Calculations with SevenNet-l3i5 in SevenNet 0.13.0 yield the minimum optical phonon frequency and bulk modulus of 7 crystals of space group Pm-3m, which the table collects.

| crystal | min. optical phonon at Γ (cm⁻¹) | bulk modulus (GPa) |
|---|---|---|
| Ca3MgO | 130 | 30.92 |
| Sc3InN | 108 | 91.51 |
| GaW3C | -56 | 231.58 |
| Mg3ZnSe4 | -61 | 67.22 |
| VAl3N | -119 | 94.27 |
| VNi3N | -124 | 238.76 |
| V4CN3 | -140 | 316.57 |

With 316.57 GPa, V4CN3 has the highest bulk modulus of all, while the bulk modulus of Ca3MgO, 30.92 GPa, is the lowest in the table. The bulk modulus and the minimum optical phonon frequency mostly move in opposite directions: crystals with a higher bulk modulus usually show a lower minimum optical phonon frequency. Sc3InN and Mg3ZnSe4 depart from this pattern. The bulk modulus is higher for Sc3InN (91.51 GPa) than for Mg3ZnSe4 (67.22 GPa), yet the minimum optical phonon frequency of Sc3InN, at 108 cm⁻¹, is higher than the -61 cm⁻¹ found for Mg3ZnSe4. Taking the 3 crystals that contain vanadium as a group, their mean bulk modulus is 216.53 GPa, against 105.31 GPa for all others.

Where the table shows a negative phonon frequency, the mode is imaginary, and the structure cannot be stable in this form.